Computed formation energy, lattice parameter b and mean nearest-neighbour distance for a set of crystals of space group P2/m that contain selenium

This memo collects calculated formation energy, lattice parameter b and mean nearest-neighbour distance for 12 crystals of space group P2/m that contain selenium. The calculations were run with PBE+D3(BJ) in GPAW 26.7.0.

```
crystal     formation energy (eV/atom)   b (Å)  mean nearest-neighbour distance (Å)
Sb4Te3Se3                       -0.190  4.1446                                 2.90
ZrSnSe4                         -0.803  3.7644                                 2.69
HfSnSe4                         -0.800  3.7535                                 2.69
NbSnTe2Se2                      -0.389  3.6667                                 2.68
GeSn3Se8                        -0.311  3.7836                                 2.67
ZrTiTe2Se2                      -1.002  3.6756                                 2.66
YNbSe4                          -1.116  3.6938                                 2.62
TiSnSe4                         -0.683  3.6360                                 2.59
HfMoSe4                         -0.822  3.4779                                 2.58
TaGaSe4                         -0.549  3.5293                                 2.56
VSbSe4                          -0.395  3.5980                                 2.54
TiPtSe4                         -0.655  3.6433                                 2.54
```

- The lattice parameter b ranges from 3.4779 Å for HfMoSe4 to 4.1446 Å for Sb4Te3Se3.
- The lattice parameter b and the mean nearest-neighbour distance mostly move in the same direction. A crystal with a larger lattice parameter b usually also has a larger mean nearest-neighbour distance.
- Compare TiPtSe4 and HfMoSe4: the lattice parameter b is larger for TiPtSe4 (3.6433 Å as opposed to 3.4779 Å), yet the mean nearest-neighbour distance of TiPtSe4 is smaller, at 2.54 Å against 2.58 Å.